This table covers 17 point defects in crystals that contain palladium. For each crystal it gives density of states near the Fermi level and maximum shift of a host atom, as calculated with r2SCAN in VASP.

```
crystal,crystal structure,defect,DOS within 0.4 eV of the Fermi level (states/eV per atom),max. shift of a host atom (Å)
YAlPd,P-62m,"Al vacancy, cell of 26 atoms",0.621,0.285
AuPd,R-3m,"H interstitial, cell of 33 atoms",0.532,0.072
Y2Pd2Pb,P4/mbm,"Pd interstitial, cell of 31 atoms",0.483,0.556
LaAl3Pd2,P6/mmm,"Al vacancy, cell of 35 atoms",0.471,0.055
PdPb2,I4/mcm,"Pb vacancy, cell of 23 atoms",0.465,0.225
PdBi,NiAs type,"Pd vacancy, cell of 31 atoms",0.465,0.068
CaPdPb,P-62m,"Pd vacancy (next to 3 Ca and 6 Pb), cell of 26 atoms",0.454,0.158
Ti2PdIrSi4,Pm,"Pd vacancy, cell of 31 atoms",0.443,0.492
PdPtSi,I-4m2,"Pd-on-Pt antisite, cell of 24 atoms",0.403,0.019
MgPd,CsCl type,"Pd-on-Mg antisite, cell of 32 atoms",0.352,0.066
CaPd2As2,I4/mmm,"As-on-Pd antisite, cell of 25 atoms",0.342,0.290
Li2CdPd,Heusler,"Pd vacancy, cell of 31 atoms",0.320,0.135
Al2Pd3,I4/mmm,"O interstitial, cell of 26 atoms",0.310,0.238
BaPd2,cubic Laves,"Ba vacancy, cell of 23 atoms",0.302,0.468
LiGa2Pd,Heusler,"Pd vacancy, cell of 31 atoms",0.248,0.101
Al3Pd2,P-3m1,"B interstitial, cell of 31 atoms",0.244,0.264
MgPd5P,P4/mmm,"Mg-on-Pd antisite (12-fold site), cell of 28 atoms",0.233,0.132
```

Sorting the table by the maximum shift of a host atom does not bring the densities of states near the Fermi level into any clear order. The maximum shift of a host atom ranges from 0.019 Å for the Pd-on-Pt antisite in PdPtSi to 0.556 Å for the Pd interstitial in Y2Pd2Pb. The crystals the Al vacancy in YAlPd and the As-on-Pd antisite in CaPd2As2 have nearly the same maximum shift of a host atom, 0.285 Å and 0.290 Å. Their density of states near the Fermi level differs clearly, with 0.621 states/eV per atom for the Al vacancy in YAlPd and 0.342 states/eV per atom for the As-on-Pd antisite in CaPd2As2.